We calculate the longitudinal speed of sound and band gap of 12 crystals of space group R3m with PBE, using GPAW, and collect the values in the table below. The calculations do not produce the mean atomic mass. It comes directly from the chemical formula.

| crystal | longitudinal speed of sound (km/s) | band gap (eV) | mean atomic mass (u) |
|---|---|---|---|
| B2PN | 12.129 | 0.31 | 16.65 |
| Al2AsP | 6.649 | 1.42 | 39.96 |
| YScN2 | 6.450 | 2.21 | 40.47 |
| K4ZnAsP | 3.538 | 0.83 | 46.81 |
| ScInN2 | 6.166 | 1.23 | 46.95 |
| Cu3AgSO | 3.386 | 1.06 | 57.76 |
| Si6SnPb | 5.341 | 0.00 | 61.80 |
| ZrHfPb2O6 | 4.789 | 3.08 | 78.01 |
| ZnHgS2 | 3.855 | 0.40 | 82.52 |
| CuAgBr2 | 2.895 | 0.38 | 82.81 |
| In2AsP | 4.281 | 0.00 | 83.88 |
| ZnHgTeS | 3.388 | 0.00 | 106.41 |

Of all entries, B2PN reaches the highest longitudinal speed of sound (12.129 km/s), while CuAgBr2 shows the lowest (2.895 km/s). A higher longitudinal speed of sound tends to go with a lower mean atomic mass in this table. In2AsP departs from this tendency: its longitudinal speed of sound is higher than that of Cu3AgSO (4.281 km/s against 3.386 km/s), yet its mean atomic mass is higher (83.88 u against 57.76 u). Another exception involves Si6SnPb and K4ZnAsP. The longitudinal speed of sound of Si6SnPb is higher than that of K4ZnAsP, at 5.341 km/s versus 3.538 km/s, but its mean atomic mass of 61.80 u is higher than the 46.81 u of K4ZnAsP. Among the 3 crystals that contain nitrogen, the mean longitudinal speed of sound is 8.248 km/s, against 4.236 km/s for all other entries.

Calculations of this kind do not show whether all of these crystals can be made, and some of them exist only on paper.